### Crystals of space group Pmmm that contain antimony: calculated density, lattice parameter a and formation energy

The table below lists the density, lattice parameter a and formation energy of 6 crystals of space group Pmmm that contain antimony, all of which were calculated with r2SCAN in VASP.

<table>
<tr><th>crystal</th><th>density (g/cm³)</th><th>a (Å)</th><th>formation energy (eV/atom)</th></tr>
<tr><td>LiLaCdSbAs</td><td>6.27</td><td>4.21</td><td>-0.7790</td></tr>
<tr><td>LiLaCdSb2</td><td>6.33</td><td>4.33</td><td>-0.7063</td></tr>
<tr><td>Ba2AuSbTe4</td><td>6.08</td><td>4.73</td><td>-0.8197</td></tr>
<tr><td>Ba2AuSbS4</td><td>5.18</td><td>4.24</td><td>-1.0959</td></tr>
<tr><td>Ba2AuSbSe4</td><td>5.96</td><td>4.43</td><td>-1.0458</td></tr>
<tr><td>NiCuPdSb</td><td>10.08</td><td>3.76</td><td>-0.1168</td></tr>
</table>

If the rows are arranged by density, the formation energy values fall into the same order throughout, with no crystal out of place. Of all the crystals listed, NiCuPdSb shows the highest formation energy (-0.1168 eV/atom) and Ba2AuSbS4 the lowest (-1.0959 eV/atom). The series Ba2AuSbS4 -1.0959 eV/atom, Ba2AuSbSe4 -1.0458 eV/atom, Ba2AuSbTe4 -0.8197 eV/atom differs only in one element, which moves down a group of the periodic table, and the formation energy grows with every step. If only the 3 crystals that contain gold are considered, the average formation energy is -0.9871 eV/atom, whereas the other crystals give an average of -0.5340 eV/atom.